Table of band gap and density, crystals of space group I-4

Scope: 15 crystals of space group I-4. Quantities: band gap and density. All were calculated with optB88-vdW in SIESTA.

| crystal | band gap (eV) | density (g/cm³) |
|---|---|---|
| Mg2VGaP4 | 0.000 | 2.7 |
| Mg2GeSe4 | 1.259 | 3.8 |
| Li2ZnSnSe4 | 1.312 | 4.2 |
| ScZn2PN4 | 2.381 | 4.7 |
| Zn2AlPN4 | 3.055 | 4.7 |
| Sr2SiGeN4 | 3.266 | 4.9 |
| Cd2SnPbP4 | 0.000 | 5.1 |
| MgHgGeSe4 | 0.685 | 5.3 |
| Zn2GaPN4 | 2.476 | 5.4 |
| Ba2SiGeN4 | 2.416 | 5.7 |
| Zn2InPN4 | 1.445 | 5.8 |
| BaSrNbBiO6 | 2.352 | 6.6 |
| Hg2GeSe4 | 0.258 | 6.7 |
| ZrHfGe2O8 | 3.632 | 7.0 |
| SiSnPb2Sb4 | 0.000 | 7.3 |

SiSnPb2Sb4 has the highest density in the table, at 7.3 g/cm³. Mg2VGaP4 has the lowest, at 2.7 g/cm³. No clear link between the band gap and the density appears in these results.

The 3 crystals that contain magnesium have a mean density of 3.9 g/cm³. The others average 5.7 g/cm³. The density increases step by step down the group: Zn2AlPN4 4.7 g/cm³, Zn2GaPN4 5.4 g/cm³, Zn2InPN4 5.8 g/cm³. With 2.381 eV and 2.352 eV, ScZn2PN4 and BaSrNbBiO6 match in band gap. In density they differ, at 4.7 g/cm³ and 6.6 g/cm³.